### Table of elastic constant C12, elastic constant C11 and lattice parameter a for crystals with the antifluorite structure

For 13 crystals with the antifluorite structure, the table gives the elastic constant C12, elastic constant C11 and lattice parameter a as calculated in UPET 0.3.1 at the PET-OMAD-S level.

| crystal | C12 (GPa) | C11 (GPa) | a (Å) |
|---|---|---|---|
| Al2Au | 86 | 133 | 6.00 |
| In2Pt | 82 | 132 | 6.37 |
| Cu2Pt | 145 | 129 | 5.72 |
| Ga2Pd | 98 | 121 | 5.90 |
| Ag2Pt | 121 | 115 | 6.17 |
| Li2Se | 19 | 63 | 5.95 |
| Hg2Ge | 60 | 54 | 6.57 |
| In2Cd | 36 | 45 | 6.83 |
| Li2Te | 19 | 44 | 6.45 |
| K2S | 11 | 36 | 7.33 |
| K2Pt | −1 | 31 | 7.48 |
| Na2Te | 13 | 31 | 7.25 |
| K2Se | 10 | 28 | 7.61 |

Compared pair by pair, the crystal whose elastic constant C11 is higher usually has the smaller lattice parameter a. In2Pt and Li2Se go against this tendency. In2Pt has the higher elastic constant C11 (132 GPa against 63 GPa), yet its lattice parameter a is larger: 6.37 Å against 5.95 Å. The lattice parameter a is largest for K2Se, at 7.61 Å, and smallest for Cu2Pt, at 5.72 Å. For the 3 entries that contain potassium, the mean lattice parameter a comes to 7.47 Å. The other entries average 6.32 Å.